Calculated degree of spin polarisation near the Fermi level, volume per atom and Fermi velocity of crystals of three elements

For 6 crystals of three elements, the table gives the degree of spin polarisation near the Fermi level, volume per atom and Fermi velocity obtained from PBE calculations in VASP. The column of mean atomic mass needs no calculation, since it follows from the formula.

| crystal | degree of spin polarisation (%) | volume per atom (Å³) | mean atomic mass (u) | mean Fermi velocity (×10⁵ m/s) |
|---|---|---|---|---|
| ErAuSn (half-Heusler) | 81 | 25.939 | 161 | 1.070 |
| Co2AgIr (P4/mmm) | 55 | 13.638 | 104 | 3.189 |
| Zn2CoMo (P4/mmm) | 53 | 13.684 | 71 | 2.502 |
| Mn2TeS (R-3m) | 21 | 19.285 | 67 | 4.044 |
| MnNiAs2 (P-3m1) | 23 | 14.956 | 66 | 4.757 |
| CoNi2Cu (Cmmm) | 73 | 11.144 | 60 | 2.340 |

The highest degree of spin polarisation near the Fermi level in the table belongs to ErAuSn (81 %), the lowest to Mn2TeS (21 %). Taken over the whole table, a lower degree of spin polarisation near the Fermi level is mostly found together with a higher Fermi velocity. The tendency does not hold for Co2AgIr and Zn2CoMo. Of the two, Co2AgIr has the higher Fermi velocity (3.189 ×10⁵ m/s against 2.502 ×10⁵ m/s), while its degree of spin polarisation near the Fermi level is higher: 55 % against 53 %.